Calculations with r2SCAN in the unnamed code were carried out for 8 films with (100) faces, and the resulting density of states near the Fermi level and mean nearest-neighbour distance are tabulated below.

| crystal | crystal structure | film | DOS within 0.2 eV of the Fermi level (states/eV per atom) | mean nearest-neighbour distance (Å) |
|---|---|---|---|---|
| Al5Cu5Ag3Ir2(100) | – | 8 Å, Ir at the surface | 0.37 | 2.52 |
| PdSi(100) | Pnma | 8.3 Å | 0.34 | 2.40 |
| TaNb4Ru5(100) | C2/m | 19.9 Å | 0.62 | 2.61 |
| ZrPtSi2(100) | Pmn2_1 | 8.1 Å | 0.35 | 2.53 |
| RuWN(100) | P4/nmm | 5.6 Å | 0.87 | 2.04 |
| AlCu(100) | C2/m | 4.0 Å | 0.42 | 2.42 |
| CoCuGe2(100) | Pmn2_1 | 8.7 Å | 0.57 | 2.32 |
| KHg2(100) | Imma | 7.6 Å | 0.43 | 3.25 |

No clear relation between the density of states near the Fermi level and the mean nearest-neighbour distance can be seen in this table. The largest mean nearest-neighbour distance in the table is found for KHg2(100), at 3.25 Å, and the smallest mean nearest-neighbour distance for RuWN(100), at 2.04 Å.